# Computed ionisation energy and band gap of single layers

Calculations with HSE06 in Quantum ESPRESSO 7.5 gave the ionisation energy and band gap for 8 single layers, which are tabulated below. The calculations were carried out on structures relaxed with r2SCAN+D3(BJ).

| crystal | ionisation energy (eV) | band gap (eV) |
|---|---|---|
| TiS3 | 5.85 | 1.1 |
| SiP | 6.29 | 2.6 |
| MoS2 | 6.41 | 2.2 |
| ZrS2 | 7.12 | 2.0 |
| ZrNCl | 7.38 | 2.9 |
| BeCl2 | 8.50 | 7.3 |
| CdCl2 | 8.88 | 5.2 |
| ScAlCl6 | 8.97 | 5.4 |

The calculations placed BeCl2 at the top of the range in band gap, with 7.3 eV, and TiS3 at the bottom, with 1.1 eV. Across the table, the ionisation energy and the band gap mostly increased together. Against this tendency, the ionisation energy of ZrS2 (7.12 eV) exceeded that of SiP (6.29 eV), while the band gap of ZrS2, at 2.0 eV, was smaller than that of SiP, at 2.6 eV. The 4 crystals that contain chlorine had a mean band gap of 5.2 eV, compared with 2.0 eV for the others.